Using PBEsol in the unnamed plane-wave code, we calculated the volume per atom, formation energy, density and maximum zone-centre phonon frequency without LO shift of 19 crystals that contain tungsten, and the results are collected in the table below.

| crystal | volume per atom (Å³) | formation energy (eV/atom) | density (g/cm³) | max. phonon at Γ, no LO shift (cm⁻¹) |
|---|---|---|---|---|
| WSe3 (P4/ncc) | 28.49 | −0.05 | 6.1 | 344.1 |
| Zr2Ta2ReW (C2/m) | 18.63 | −0.21 | 13.6 | 255.7 |
| W2Mo3 (I4/mmm) | 15.46 | −0.01 | 14.1 | 244.8 |
| WMo2 (CdI2 type) | 15.46 | 0.00 | 13.5 | 240.7 |
| TaAl2W5 (P-4m2) | 15.46 | −0.11 | 15.5 | 345.9 |
| WMo3 (Immm) | 15.42 | −0.01 | 12.7 | 268.0 |
| AlW3 (Pm-3n) | 15.19 | −0.08 | 15.8 | 352.4 |
| PtIrWMo (Pmmm) | 14.78 | −0.29 | 18.7 | 189.7 |
| PdPtW (Imm2) | 14.78 | −0.27 | 18.2 | 217.2 |
| Ti2NiW (P4/mmm) | 14.39 | −0.22 | 9.8 | 305.8 |
| Ru4W (I4/m) | 13.85 | 0.06 | 14.1 | 211.9 |
| HfRuWC (P-6m2) | 13.56 | −0.29 | 14.6 | 662.6 |
| WMoO6 (P4cc) | 13.47 | −2.08 | 5.8 | 1034.3 |
| HfWN2 (P3m1) | 12.91 | −0.72 | 12.6 | 679.9 |
| RuWO4 (P-42_1m) | 10.70 | −1.67 | 9.0 | 838.5 |
| Ta2WC3 (Cmcm) | 10.70 | −0.39 | 15.1 | 665.1 |
| TaWCN (P-6m2) | 10.53 | −0.64 | 15.4 | 742.7 |
| VW3N4 (P-6m2) | 9.66 | −0.59 | 14.1 | 589.8 |
| VWCN (R3m) | 9.60 | −0.44 | 11.3 | 751.2 |

On the whole, crystals with a higher maximum zone-centre phonon frequency without LO shift have a lower formation energy, though the rule is not strict. One pair that breaks the pattern is WSe3 and PtIrWMo. Although WSe3 has a higher maximum zone-centre phonon frequency without LO shift (344.1 cm⁻¹, compared with 189.7 cm⁻¹ for PtIrWMo), its formation energy is higher (−0.05 eV/atom, compared with −0.29 eV/atom). No crystal in the table has a formation energy above that of Ru4W, which comes to 0.06 eV/atom, and none falls below that of WMoO6, at −2.08 eV/atom.